**Calculated maximum atomic spin moment and gap between filled and empty levels of point defects in crystals that contain nitrogen**

Listed are 8 point defects in crystals that contain nitrogen with their maximum atomic spin moment and gap between filled and empty levels, as calculated with r2SCAN+D3(BJ) in the unnamed plane-wave code.

```
crystal  crystal structure                                      defect  max. spin moment of an atom (μB)  gap between filled and empty levels (eV)
ZnGeN2              Pna2_1                  Si-doped, cell of 32 atoms                             0.245                                     0.707
Zn2PN3              Cmc2_1                  Se-doped, cell of 36 atoms                             0.123                                     0.553
CuCSN                  R3m                                    6.25% Cd                             0.160                                     0.468
Ga3AsN2             Cmc2_1  Ga vacancy (3-fold site), cell of 35 atoms                             0.348                                     0.318
YScInN3               I4mm                   C-doped, cell of 30 atoms                             0.518                                     0.240
AlIn5N6               P3m1  In vacancy (site 1 of 5), cell of 35 atoms                             0.674                                     0.142
Ge3N4                 P31c                  Nb-doped, cell of 28 atoms                             0.470                                     0.111
GaN            zinc blende                  Ru-doped, cell of 32 atoms                             0.474                                     0.000
```

- The In vacancy in AlIn5N6 has the largest maximum atomic spin moment in the table, at 0.674 μB, and Se-doped Zn2PN3 the smallest, at 0.123 μB.
- In most cases the gap between filled and empty levels is smaller where the maximum atomic spin moment is larger.
- The tendency does not hold for C-doped YScInN3 and Nb-doped Ge3N4: the maximum atomic spin moment of C-doped YScInN3 is larger (0.518 μB against 0.470 μB), while its gap between filled and empty levels is larger (0.240 eV against 0.111 eV).
- A second deviation occurs between the In vacancy in AlIn5N6 and Ru-doped GaN, where the larger maximum atomic spin moment belongs to the In vacancy in AlIn5N6 (0.674 μB against 0.474 μB) but the gap between filled and empty levels of the In vacancy in AlIn5N6, 0.142 eV, is larger than that of Ru-doped GaN, 0.000 eV.